Computed values of band gap and volume per atom for crystals that contain nitrogen

Calculations with WC, run in GPAW 26.7.0, provide the band gap and volume per atom of the 12 crystals that contain nitrogen listed below. The mean atomic mass is not a result of the calculations but follows directly from the chemical formula.

```
crystal	structure	mean atomic mass (u)	band gap (eV)	volume per atom (Å³)
SrCa2SbN	P4/mmm	60.7	0.21	24.00
SrCa2AsN	P4/mmm	51.3	0.26	22.62
SrCa2PN	P4/mmm	42.6	0.34	22.07
Lu3InN	Pm-3m	130.7	0.00	19.76
NaGeNO	R3m	31.4	0.34	17.66
LaYN2	P4/mmm	64.0	0.00	16.29
Sc2GaInN4	P-42m	41.3	1.57	13.86
InAlN2	P3m1	42.5	0.93	12.90
Al2Ga3InN6	P-4m2	38.5	1.42	11.91
YGa2N3	P-3m1	45.1	1.11	11.09
AlSiCN	P3m1	20.3	3.29	10.47
GaCo3N	Pm-3m	52.1	0.00	10.25
```

A larger band gap is usually accompanied by a lower mean atomic mass in this table. Not every pair follows the trend. YGa2N3, whose band gap is larger than that of NaGeNO (1.11 eV versus 0.34 eV), has a mean atomic mass of 45.1 u, which is higher than the 31.4 u found for NaGeNO. Those 3 crystals in the table that contain aluminium average 1.88 eV in band gap, while the others average 0.43 eV.